This entry collects the outward shift of the neighbours and defect formation energy of 13 germanium vacancies in crystals that contain germanium. The values are results of r2SCAN calculations performed with the unnamed plane-wave code.

\begin{tabular}{lrrrr}
\hline
crystal & crystal structure & defect & mean outward shift of neighbours (Å) & defect formation energy (eV) \\
\hline
SiGe2Sn & Pm & Ge vacancy (site 1 of 6), cell of 23 atoms & -0.5 & 1.5 \\
Si4Ge3C & P-42m & Ge vacancy (site 2 of 2), −3\% biaxial strain in the (001) plane, cell of 31 atoms & -0.5 & 1.6 \\
TiWSiGe & Pmm2 & Ge vacancy (next to 2 Ge, 4 Si, 4 Ti and 2 W), cell of 31 atoms & -0.1 & 2.0 \\
LaCu2Ge2 & I4/mmm & Ge vacancy, cell of 24 atoms & -0.1 & 2.3 \\
SiGe5Sn6 & Cm & Ge vacancy (site 4 of 5), cell of 23 atoms & -0.1 & 2.5 \\
Si5Ge5Pb2 & P3m1 & Ge vacancy (site 5 of 5), cell of 35 atoms & -0.3 & 2.8 \\
CuIrGeS4 & Imma & Ge vacancy, cell of 27 atoms & 0.0 & 3.5 \\
Si3Ge & P3m1 & Ge vacancy (site 4 of 4), cell of 47 atoms & -0.3 & 3.9 \\
Ti5Ge3 & P6\_3/mcm & Ge vacancy, cell of 31 atoms & 0.0 & 4.1 \\
SiGe & zinc blende & Ge vacancy, cell of 31 atoms & -0.2 & 4.2 \\
SiGe3Sn2N8 & R3m & Ge vacancy, cell of 27 atoms & 0.2 & 6.8 \\
LiGe2N3 & Cmc2\_1 & Ge vacancy, cell of 35 atoms & 0.1 & 8.8 \\
Sr3GeO5 & P-43m & Ge vacancy, cell of 35 atoms & 0.3 & 10.3 \\
\hline
\end{tabular}

The highest defect formation energy in the table belongs to the Ge vacancy in Sr3GeO5 (10.3 eV). The lowest is that of the Ge vacancy in SiGe2Sn (1.5 eV). Crystals with a higher defect formation energy tend, on the whole, to have a larger outward shift of the neighbours as well. The tendency does not hold for the Ge vacancy in Si3Ge and the Ge vacancy in TiWSiGe. With a defect formation energy of 3.9 eV, the Ge vacancy in Si3Ge lies above the Ge vacancy in TiWSiGe at 2.0 eV, yet the outward shift of the neighbours of the Ge vacancy in Si3Ge is smaller, with -0.3 Å against -0.1 Å. Averaged over the 8 crystals that contain silicon, the defect formation energy amounts to 3.2 eV. For the others, the average is 5.8 eV. Each defect is taken to be neutral. In computing its energy, atoms are exchanged with the pure elements.